### Table of distance to the site's neighbours, maximum gap near the Fermi level and change in volume per atom for yttrium-doped crystals that contain oxygen

In VASP 6.6.1, we ran r2SCAN calculations on 16 yttrium-doped crystals that contain oxygen. The table holds the resulting distance to the site's neighbours, maximum gap near the Fermi level and change in volume per atom.

```
crystal     crystal structure                     defect  mean distance to neighbours (Å)  max. gap near the Fermi level (eV)  change in volume (%)
MgZnCd2O4                  Pm  Y-doped, cell of 32 atoms                             2.15                               0.934                  2.99
Bi2SeO2                I4/mmm  Y-doped, cell of 25 atoms                             2.29                               1.209                 -0.61
MgZn2O3                  P3m1  Y-doped, cell of 36 atoms                             2.16                               1.400                  3.28
MgZn3O4                  P3m1  Y-doped, cell of 32 atoms                             2.13                               1.478                  3.76
LaTiNO2            I2_12_12_1  Y-doped, cell of 30 atoms                             2.37                               1.821                 -0.89
MgZnO2                     Cm  Y-doped, cell of 36 atoms                             2.14                               2.573                  3.49
HfSiO4                   Cmmm  Y-doped, cell of 24 atoms                             2.18                               2.752                  3.07
La2Ti2SiO9               C2/m  Y-doped, cell of 28 atoms                             2.42                               3.120                 -2.19
ZrTiO4                   P2/c  Y-doped, cell of 24 atoms                             2.33                               3.392                  2.45
SrSiO3       cubic perovskite  Y-doped, cell of 40 atoms                             2.54                               3.528                  1.68
Zr3TiO8                 I-42m  Y-doped, cell of 24 atoms                             2.25                               3.662                  2.23
LaNbO4                   C2/c  Y-doped, cell of 24 atoms                             2.40                               4.188                 -3.01
KLaO2                    R-3m  Y-doped, cell of 28 atoms                             2.33                               4.261                 -1.96
ZrHfO4                     Pc  Y-doped, cell of 24 atoms                             2.27                               4.498                  2.33
ScTaO4                   P2/c  Y-doped, cell of 24 atoms                             2.24                               4.640                  2.31
MgO                 rock salt  Y-doped, cell of 54 atoms                             2.21                               5.370                  4.32
```

The distance to the site's neighbours and the change in volume per atom tend to move in opposite directions in this table, although not every pair of crystals follows the pattern. Y-doped ZrTiO4 and Y-doped Zr3TiO8 go against this tendency. The distance to the site's neighbours is 2.33 Å for Y-doped ZrTiO4 and 2.25 Å for Y-doped Zr3TiO8, so it is larger for Y-doped ZrTiO4, but the change in volume per atom of Y-doped ZrTiO4 is larger: 2.45 % compared with 2.23 %. With 4.32 %, the change in volume per atom of Y-doped MgO is the largest in this table. The change in volume per atom of Y-doped LaNbO4, -3.01 %, is the smallest. The 4 crystals that contain lanthanum have a mean change in volume per atom of -2.01 %, the others one of 2.61 %.